The table lists the gap between filled and empty levels and defect formation energy of 9 sulfur vacancies in crystals that contain sulfur, calculated with r2SCAN+D3(BJ) in VASP 6.6.1.

| crystal | crystal structure | defect | gap between filled and empty levels (eV) | defect formation energy (eV) |
|---|---|---|---|---|
| Mo4Se5S3 | P3m1 | S vacancy (site 1 of 3), cell of 35 atoms | 0.08 | 3.519 |
| MoSeS | P-6m2 | S vacancy, cell of 23 atoms | 0.10 | 3.590 |
| Mo4Te3SeS4 | P3m1 | S vacancy (site 2 of 4), cell of 35 atoms | 0.00 | 3.692 |
| PtSn3S8 | C2/m | S vacancy (site 3 of 4), cell of 23 atoms | 1.54 | 1.969 |
| Mo2SeS3 | Pm | S vacancy (site 1 of 3), cell of 35 atoms | 0.57 | 3.368 |
| Zr2Sn2SeS7 | P3m1 | S vacancy (site 6 of 7), cell of 47 atoms | 0.75 | 2.098 |
| GaIn3Se3S | P3m1 | S vacancy, cell of 31 atoms | 0.61 | 2.879 |
| AlGa7Se5S3 | P3m1 | S vacancy (site 2 of 3), cell of 47 atoms | 0.62 | 3.681 |
| Hf2SnSe3S3 | P3m1 | S vacancy (site 2 of 3), cell of 62 atoms | 0.62 | 2.256 |

- Defect formation energy and gap between filled and empty levels are negatively correlated in this set: crystals whose defect formation energy is higher mostly have a smaller gap between filled and empty levels.
- This does not apply to every pair. The S vacancy in AlGa7Se5S3 has a higher defect formation energy than the S vacancy in Mo2SeS3 (3.681 eV and 3.368 eV) and nevertheless a larger gap between filled and empty levels (0.62 eV and 0.57 eV).
- No crystal in the table exceeds the defect formation energy of the S vacancy in Mo4Te3SeS4 (3.692 eV), and none falls below that of the S vacancy in PtSn3S8 (1.969 eV).
- For the crystals that contain tin, 3 in number, the defect formation energy averages 2.108 eV. The others average 3.455 eV.
- A similar defect formation energy does not imply a similar gap between filled and empty levels: the S vacancy in Mo4Te3SeS4 and the S vacancy in AlGa7Se5S3 agree closely in defect formation energy (3.692 eV and 3.681 eV), yet their gaps between filled and empty levels are 0.00 eV and 0.62 eV.

Defect energies are for neutral defects, with atoms exchanged with the pure elements.